For 13 films with (001) faces that contain oxygen I calculated the mean nearest-neighbour distance and band gap with PBEsol, running the calculations in VASP. The table lists the results.

```
crystal,crystal structure,film,mean nearest-neighbour distance (Å),band gap (eV)
ScInO3(001),C2/m,6.6 Å,2.094,2.70
LiTiO2(001),I4_1/amd,4.2 Å,2.001,0.00
ZnSn2O5(001),Cmcm,15.4 Å,2.000,0.76
HfO2(001),rutile,8.0 Å,1.987,3.20
MgTa2O6(001),P4_2/mnm,18.4 Å,1.940,2.64
TaNO(001),C2/m,12.8 Å,1.937,1.63
BaO2(001),I4/mmm,3.4 Å,1.933,2.44
MoO2(001),P4_2/mnm,7.9 Å,1.900,0.00
ScNbO4(001),P2/c,5.1 Å,1.889,2.83
CsO2(001),I4/mmm,14.3 Å,1.845,0.00
TiO2(001),Pbcn,4.9 Å,1.802,2.52
GeO2(001),P4_12_12,10.8 Å,1.727,2.13
Li2CO3(001),C2/c,8.4 Å,1.487,5.10
```

Knowing the band gap of a crystal in this table tells little about its mean nearest-neighbour distance.